**Films that contain aluminium: surface energy and mean nearest-neighbour distance**

Calculations with MACE-MPA-0 in MACE supply the surface energy and mean nearest-neighbour distance of 6 films that contain aluminium, and these values make up the table below.

```
crystal,crystal structure,film,surface energy (J/m²),mean nearest-neighbour distance (Å)
Al4Ag(10-11),R-3m,7.5 Å,0.83,2.6544
NaAlSi(100),P4/nmm,8.1 Å,0.67,2.6959
Sc2AlN3(110),I4/mmm,4.4 Å,0.92,2.0465
LiAlO2(001),P4_12_12,7.8 Å,1.56,1.7720
AlFeCo2(110),P4/mmm,4.0 Å,2.09,2.3967
Li2AlGaO4(010),C2/m,5.8 Å,1.54,1.8792
```

The largest mean nearest-neighbour distance in the table belongs to NaAlSi(100) (2.6959 Å), the smallest to LiAlO2(001) (1.7720 Å). A larger mean nearest-neighbour distance is generally accompanied by a lower surface energy in this table. Consider, as a counterexample, AlFeCo2(110) and Li2AlGaO4(010). The mean nearest-neighbour distance is 2.3967 Å for AlFeCo2(110) and 1.8792 Å for Li2AlGaO4(010), whereas the surface energy is 2.09 J/m² and 1.54 J/m², so the surface energy of AlFeCo2(110) is higher despite its larger mean nearest-neighbour distance.